**Calculated mean nearest-neighbour distance, maximum atomic spin moment and density: crystals that contain manganese**

This table gives calculated values of the mean nearest-neighbour distance, maximum atomic spin moment and density for 8 crystals that contain manganese. All values come from vdW-DF-C09 calculations run in SIESTA 5.4.2.

```
crystal             mean nearest-neighbour distance (Å)  max. spin moment of an atom (μB)  density (g/cm³)
MnCl2 (R-3m)                                       2.52                             4.601              3.2
MnBr2 (rutile)                                     2.63                             4.510              4.7
BaMnAsCl (Cm)                                      2.61                             4.119              4.5
VMnB2O6 (R-3)                                      1.52                             4.065              4.2
Cs2MnTlCl6 (Fm-3m)                                 2.69                             3.833              4.3
MnFeBi2O6 (R-3)                                    2.03                             3.450              9.0
MnGa2Hg2 (Fmmm)                                    2.49                             1.253             10.1
MnCo (WC type)                                     2.41                             0.247              9.4
```

The maximum atomic spin moment ranges from 0.247 μB for MnCo to 4.601 μB for MnCl2. The density and the maximum atomic spin moment tend to move in opposite directions in this table, although not every pair of crystals follows the pattern.

One exception is MnBr2, whose density of 4.7 g/cm³ is higher than the 4.2 g/cm³ of VMnB2O6, whilst its maximum atomic spin moment, 4.510 μB, is larger than 4.065 μB. If you split the table into the 3 crystals that contain chlorine and the rest, the mean maximum atomic spin moment is 4.184 μB for the first group and 2.705 μB for the second.